The band gap, electron affinity and surface energy of films with (100) faces compared

The table below lists the band gap, electron affinity and surface energy of 8 films with (100) faces, all calculated with PBEsol in Quantum ESPRESSO.

```
crystal,crystal structure,film,band gap (eV),electron affinity (eV),surface energy (J/m²)
AlGa2P3(100),I-4m2,5.8 Å,0.3,5.162,0.980
Sr2LiReO6(100),I4/m,11.0 Å,0.7,4.884,1.132
Cd5Se2S3(100),I-4m2,4.2 Å,1.9,3.877,0.327
SnSiO4(100),P-42_1m,6.7 Å,1.9,5.780,1.057
MgZnO2(100),Pmn2_1,6.5 Å,2.2,3.558,1.224
ScGaN2(100),Pmn2_1,6.7 Å,2.4,2.204,1.460
Sr2HfSnO6(100),I4/m,5.7 Å,3.0,2.488,1.129
LiSiNO(100),Pca2_1,13.0 Å,3.6,2.393,1.677
```

The electron affinity ranges from 2.204 eV for ScGaN2(100) up to 5.780 eV for SnSiO4(100). The electron affinity and the band gap tend to move in opposite directions: where the electron affinity is larger, the band gap is usually smaller. SnSiO4(100) and Sr2LiReO6(100) go against this tendency. SnSiO4(100) has the larger electron affinity (5.780 eV against 4.884 eV), yet its band gap is larger: 1.9 eV against 0.7 eV.